Calculated density, minimum direct gap and mean nearest-neighbour distance of crystals of space group P3m1 that contain sulfur

The following table gives density, minimum direct gap and mean nearest-neighbour distance for 10 crystals of space group P3m1 that contain sulfur. The values were obtained from LDA calculations performed with VASP. The values of mean atomic mass derive from the composition, not from the calculations.

```
crystal    density (g/cm³)  minimum direct gap (eV)  mean atomic mass (u)  mean nearest-neighbour distance (Å)
Al2CS                2.702                     2.34                  24.5                                 2.02
Mg6SeS5              2.370                     2.68                  32.1                                 2.43
SiSeS                4.032                     1.36                  46.4                                 2.36
Al4Se3S              3.375                     2.09                  47.1                                 2.40
ScGe2SbS5            4.310                     0.72                  52.5                                 2.59
GeSnS4               4.360                     0.73                  53.3                                 2.49
CaZnSeS              3.589                     1.76                  54.1                                 2.45
Ga4TeSe2S            5.157                     0.53                  74.6                                 2.43
Cd6SeS5              5.145                     0.63                  76.1                                 2.51
Sn2Se3S              5.853                     0.85                  84.4                                 2.66
```

In terms of mean nearest-neighbour distance, Sn2Se3S (2.66 Å) and Al2CS (2.02 Å) mark the two ends of the range. As a rule, though not without exception, the crystals with a larger mean nearest-neighbour distance also show a higher mean atomic mass. The tendency does not hold for ScGe2SbS5 compared with Ga4TeSe2S. Although the mean nearest-neighbour distance of ScGe2SbS5 is larger, 2.59 Å as opposed to 2.43 Å, its mean atomic mass of 52.5 u is lower than the 74.6 u of Ga4TeSe2S. LDA usually gives volumes slightly smaller than measured ones, and therefore densities that are slightly too high. Calculations of this kind do not establish whether all of these crystals can be made, and some of them exist only on paper.